Films that contain potassium: work function, surface energy and net spin moment per atom

We look at 7 films that contain potassium. Their work function, surface energy and net spin moment per atom were calculated with PBE. The code was VASP.

\begin{tabular}{lrrrrr}
\hline
crystal & crystal structure & film & work function (eV) & surface energy (J/m²) & net moment per atom (μB) \\
\hline
KTiS2(11-20) & R-3m & 7.3 Å & 2.94 & 0.3 & 0.23 \\
KEuAl2Au2(010) & Cm & 9.7 Å & 3.18 & 0.6 & 1.18 \\
KMnP(100) & P4/nmm & 3.8 Å & 3.29 & 0.6 & 1.08 \\
KFe2As2(101) & I4/mmm & 7.2 Å & 3.92 & 0.8 & 0.66 \\
KNi2S2(101) & I4/mmm & 11.0 Å & 4.22 & 0.3 & 0.24 \\
KFeSe2(001) & C2/c & 7.8 Å & 4.50 & 0.4 & 0.62 \\
KMnS2(001) & C2/c & 12.2 Å & 4.58 & 0.5 & 0.60 \\
\hline
\end{tabular}

Sort the crystals by net spin moment per atom. The surface energy then mostly rises along the list. So a larger net spin moment per atom tends to go with a higher surface energy. KEuAl2Au2(010) and KFe2As2(101) are one exception. The net spin moment per atom of KEuAl2Au2(010) is larger (1.18 μB against 0.66 μB). But its surface energy is lower (0.6 J/m² against 0.8 J/m²).